**Calculated effective electron mass, density and effective hole mass for crystals of space group P4_2/mnm**

The table lists the effective electron mass, density and effective hole mass of 6 crystals of space group P4_2/mnm, calculated with r2SCAN in VASP 6.6.1.

| crystal | electron mass (mₑ) | density (g/cm³) | hole mass (mₑ) |
|---|---|---|---|
| BeSe | 0.452 | 4.0 | 0.5 |
| BeS | 0.462 | 2.3 | 0.6 |
| BeO | 0.575 | 2.9 | 1.2 |
| PbCl2 | 0.626 | 4.6 | 1.3 |
| HfO2 | 0.766 | 9.4 | 1.9 |
| NiF2 | 2.187 | 4.9 | 6.1 |

The calculated density was highest for HfO2 (9.4 g/cm³) and lowest for BeS (2.3 g/cm³). As a tendency, the effective hole mass was larger for crystals with a higher density. One exception was BeSe: its density was higher than that of BeS (4.0 g/cm³ against 2.3 g/cm³), yet its effective hole mass was smaller (0.5 mₑ against 0.6 mₑ). Of the entries, 3 contain beryllium. Their mean density was 3.1 g/cm³, compared with 6.3 g/cm³ for the others.